# Crystals of four elements and their band gap on the k-point mesh and maximum atomic spin moment

The following table gathers calculated band gap on the k-point mesh and maximum atomic spin moment for 8 crystals of four elements. The calculations were performed in VASP at the r2SCAN level. All structures had been relaxed beforehand at the PBE+U level. A gap below 0.1 eV counts as zero.

```
crystal	structure	gap on the k-point mesh (eV)	max. spin moment of an atom (μB)
Ca3CrGaO6	R-3c	2.2	2.87
Sr3Fe2Ge4O14	C2	1.5	4.09
KHf2FeF11	Cm	1.3	3.73
CrCdBO4	Ccc2	0.8	2.84
Cr2InMo4O17	P-3m1	0.3	1.80
V3NiAg2O8	R-3m	0.0	1.62
NaVPdF6	P31c	0.0	1.66
V3CoAg4O8	C2/m	0.0	2.63
```

Taken as a whole, the table shows the maximum atomic spin moment increasing with the band gap on the k-point mesh, albeit not in every case. The tendency does not hold for Ca3CrGaO6 and Sr3Fe2Ge4O14. Although the band gap on the k-point mesh of Ca3CrGaO6 is larger (2.2 eV as against 1.5 eV), its maximum atomic spin moment of 2.87 μB is smaller than the 4.09 μB of Sr3Fe2Ge4O14.